Surface energy and mean nearest-neighbour distance computed for films with (010) faces

The table listed the surface energy and mean nearest-neighbour distance of 17 films with (010) faces, calculated with SevenNet-l3i5 in SevenNet.

```
crystal           crystal structure    film  surface energy (J/m²)  mean nearest-neighbour distance (Å)
MgZn2Cd2Te5(010)               Imm2   8.9 Å                  0.203                                 2.71
Zn5TeSe3S(010)                 Imm2   4.0 Å                  0.245                                 2.39
InSn(010)                      C2/m   8.2 Å                  0.249                                 3.15
Ge5Te3SeS(010)                   Cm   6.2 Å                  0.300                                 2.56
TiTaO4(010)                    Cmmm  10.2 Å                  0.546                                 1.96
YTaO4(010)                     P2/c  16.3 Å                  0.586                                 1.98
TaVO5(010)                   P2_1/m   9.3 Å                  0.639                                 1.80
Cd2SnO4(010)                   Pbam  14.9 Å                  0.785                                 2.14
YNbO4(010)                     C2/c  16.4 Å                  0.980                                 1.96
NiPdSi2(010)                 Pmn2_1  16.1 Å                  1.252                                 2.35
Ni2SiGe(010)                 P2_1/m   8.4 Å                  1.404                                 2.29
TaNbAsP(010)                     Pc   9.6 Å                  1.522                                 2.50
Al6Ni5Cu(010)                  Cmmm  18.3 Å                  1.526                                 2.48
TiTaAl4(010)                   Amm2   5.9 Å                  1.849                                 2.76
VPt2(010)                      Immm   5.7 Å                  2.015                                 2.68
TiMoP2(010)                    Imm2   8.2 Å                  2.023                                 2.43
W2MoSi4Ge2(010)                Imm2   9.8 Å                  2.068                                 2.52
```

No clear relation between the mean nearest-neighbour distance and the surface energy appeared in this table. The mean nearest-neighbour distance ranged from 1.80 Å for TaVO5(010) to 3.15 Å for InSn(010).